A survey of films with (11-20) faces that contain oxygen by calculated electron affinity and band gap

For 11 films with (11-20) faces that contain oxygen, the electron affinity and band gap listed here were calculated with HSE06@PBE, using GPAW. Before these calculations, the structures were relaxed with another method, PBEsol.

| crystal | crystal structure | film | electron affinity (eV) | band gap (eV) |
|---|---|---|---|---|
| SrBiSbO6(11-20) | P312 | 10.9 Å | 5.628 | 2.767 |
| Zn3CdO4(11-20) | P3m1 | 8.2 Å | 4.761 | 2.491 |
| AlInO3(11-20) | R3c | 10.3 Å | 4.467 | 3.380 |
| MgCd2O3(11-20) | P3m1 | 5.1 Å | 4.201 | 2.545 |
| MgGeO3(11-20) | R-3 | 9.9 Å | 3.928 | 4.364 |
| MgZn2O3(11-20) | P3m1 | 9.7 Å | 3.792 | 3.356 |
| MgZnO2(11-20) | R3m | 9.7 Å | 3.370 | 3.643 |
| LiAlO2(11-20) | R-3m | 4.2 Å | 2.388 | 4.153 |
| MgO(11-20) | wurtzite | 5.0 Å | 2.351 | 4.368 |
| Al2O3(11-20) | R3m | 6.0 Å | 2.233 | 5.818 |
| LaYO3(11-20) | P-3m1 | 3.8 Å | 1.259 | 4.263 |

Across the table, the electron affinity is largest for SrBiSbO6(11-20) (5.628 eV) and smallest for LaYO3(11-20) (1.259 eV). In general, a larger band gap goes with a smaller electron affinity, though not in every case. Against this tendency, MgGeO3(11-20) has a larger band gap than MgZnO2(11-20) (4.364 eV against 3.643 eV) but a larger electron affinity (3.928 eV against 3.370 eV). In the comparison of MgO(11-20) with LaYO3(11-20), the tendency is also broken. Here MgO(11-20) shows the larger band gap, 4.368 eV as opposed to 4.263 eV, but an electron affinity of 2.351 eV that is larger than the 1.259 eV of LaYO3(11-20).